**Aluminium vacancies: outward shift of the neighbours and defect formation energy**

The following table gathers the outward shift of the neighbours and defect formation energy of 7 aluminium vacancies. All values come from calculations with PBE, carried out in GPAW.

```json
[
  {"crystal": "AlGaCu2S4", "crystal structure": "P-3m1", "defect": "Al vacancy, cell of 31 atoms", "mean outward shift of neighbours (Å)": 0.08, "defect formation energy (eV)": 5.200},
  {"crystal": "TiAl", "crystal structure": "P4/mmm", "defect": "Al vacancy, cell of 31 atoms", "mean outward shift of neighbours (Å)": 0.00, "defect formation energy (eV)": 1.899},
  {"crystal": "Al2Pt", "crystal structure": "antifluorite", "defect": "Al vacancy, cell of 47 atoms", "mean outward shift of neighbours (Å)": -0.01, "defect formation energy (eV)": 0.981},
  {"crystal": "Al8As5P3", "crystal structure": "Cm", "defect": "Al vacancy (site 1 of 8), cell of 31 atoms", "mean outward shift of neighbours (Å)": -0.03, "defect formation energy (eV)": 3.893},
  {"crystal": "AlPtMo6", "crystal structure": "Pm-3", "defect": "Al vacancy, cell of 31 atoms", "mean outward shift of neighbours (Å)": -0.04, "defect formation energy (eV)": 3.816},
  {"crystal": "Al3Cu", "crystal structure": "P4/mmm", "defect": "Al vacancy (next to 8 Al and 4 Cu), cell of 31 atoms", "mean outward shift of neighbours (Å)": -0.04, "defect formation energy (eV)": 0.910},
  {"crystal": "Al5As4P", "crystal structure": "R3m", "defect": "Al vacancy (site 5 of 5), cell of 29 atoms", "mean outward shift of neighbours (Å)": -0.14, "defect formation energy (eV)": 4.092}
]
```

Of the crystals in the table, the Al vacancy in AlGaCu2S4 has the highest defect formation energy, 5.200 eV, and the Al vacancy in Al3Cu the lowest, 0.910 eV. In this table, the outward shift of the neighbours and the defect formation energy show no clear relation to each other.